## Drude plasma energy, electron–phonon coupling constant, phonon-limited resistivity at 300 K and product of resistivity and mean free path for a set of crystals of space group P4/mmm

For 11 crystals of space group P4/mmm, the Drude plasma energy, electron–phonon coupling constant, phonon-limited resistivity at 300 K and product of resistivity and mean free path were calculated with PBEsol using the unnamed code, and the results are collected in the following table.

| crystal | Drude plasma energy (eV) | electron–phonon coupling λ | resistivity from phonons at 300 K (μΩ cm) | resistivity × mean free path (×10⁻¹⁶ Ω m²) |
|---|---|---|---|---|
| VWGe4 | 3.5 | 0.199 | 20.32 | 17.9 |
| AlGaCo2 | 4.1 | 0.087 | 5.55 | 15.4 |
| Nb3AlRu2 | 4.4 | 0.755 | 41.94 | 10.6 |
| Ti3Ru2Mo | 5.6 | 0.370 | 12.56 | 9.1 |
| NbRhIr2 | 5.7 | 0.229 | 7.83 | 10.9 |
| AlIr2W | 5.8 | 0.197 | 5.77 | 13.6 |
| TaW | 7.0 | 0.473 | 9.16 | 7.0 |
| AlNi | 7.2 | 0.265 | 5.55 | 7.3 |
| RhW | 7.2 | 0.330 | 6.81 | 7.6 |
| Ta2WMo3 | 7.2 | 0.222 | 4.34 | 8.1 |
| Pt3Rh | 7.7 | 0.516 | 9.75 | 3.8 |

A tendency can be seen for the electron–phonon coupling constant to be smaller in crystals whose product of resistivity and mean free path is larger. Nb3AlRu2 and AlNi run against this tendency: the product of resistivity and mean free path of Nb3AlRu2 is larger (10.6 ×10⁻¹⁶ Ω m² against 7.3 ×10⁻¹⁶ Ω m²), yet its electron–phonon coupling constant is larger (0.755 against 0.265). Of all the entries, Nb3AlRu2 reaches the largest electron–phonon coupling constant and AlGaCo2 the smallest electron–phonon coupling constant, at 0.755 and 0.087 respectively.